Calculated maximum zone-centre phonon frequency without LO shift and density of states near the Fermi level of crystals of space group P6/mmm

Using r2SCAN as implemented in GPAW, we computed the maximum zone-centre phonon frequency without LO shift and density of states near the Fermi level of 13 crystals of space group P6/mmm. The table below summarizes these values. No calculation is needed for the mean atomic mass, which follows from the formula of each crystal.

| crystal | mean atomic mass (u) | max. phonon at Γ, no LO shift (cm⁻¹) | DOS within 0.2 eV of the Fermi level (states/eV per atom) |
|---|---|---|---|
| VB2 | 24 | 927 | 0.382 |
| ZrB2 | 38 | 779 | 0.095 |
| Li2Pd | 40 | 470 | 0.226 |
| HfTiB4 | 45 | 858 | 0.120 |
| NaZn2 | 51 | 200 | 0.337 |
| HfBe2 | 66 | 633 | 0.492 |
| HfB2 | 67 | 819 | 0.097 |
| BaGa5 | 81 | 169 | 0.422 |
| CdCo | 86 | 287 | 0.600 |
| Nb | 93 | 198 | 0.942 |
| LiAu2 | 134 | 186 | 0.249 |
| LaPb2 | 184 | 86 | 0.633 |
| IrPb | 200 | 169 | 0.324 |

In general, the maximum zone-centre phonon frequency without LO shift is lower where the mean atomic mass is higher, although the trend is not strict. Compare HfB2 with Li2Pd. The mean atomic mass is higher for HfB2 (67 u against 40 u), but the maximum zone-centre phonon frequency without LO shift of HfB2 is higher (819 cm⁻¹ against 470 cm⁻¹). Another case that runs against the trend involves HfTiB4 and ZrB2. Although the mean atomic mass of HfTiB4 is higher (45 u versus 38 u), its maximum zone-centre phonon frequency without LO shift (858 cm⁻¹) is higher than that of ZrB2 (779 cm⁻¹). The maximum zone-centre phonon frequency without LO shift ranges from 86 cm⁻¹ for LaPb2 up to 927 cm⁻¹ for VB2.